**Densities of states near the Fermi level of crystals of space group R-3m: calculated values**

For 12 crystals of space group R-3m, the densities of states near the Fermi level given here were obtained from calculations with PBE, performed in GPAW. The column for mean atomic mass is derived from the composition of each crystal rather than from the calculations.

```
crystal	DOS within 0.2 eV of the Fermi level (states/eV per atom)	mean atomic mass (u)
Al2CS	0.0	24.5
NaVS2	1.1	34.5
PdRuSi4	0.4	53.3
CaGe2	0.2	61.8
ScMnIn2Ni4	0.6	70.5
In2Ni3	0.5	81.1
Li4InAuPb2	0.3	94.2
TaNbGe2	0.7	104.8
MgPb	0.3	115.8
HgSnSe2	0.4	119.3
Cd2Ag4AuPd	0.3	120.0
Au3Pd3Sb2	0.4	144.2
```

The highest density of states near the Fermi level in the table belongs to NaVS2, with 1.1 states/eV per atom. The lowest density of states near the Fermi level is that of Al2CS, with 0.0 states/eV per atom. In the present set, the density of states near the Fermi level offers no clear indication of the mean atomic mass.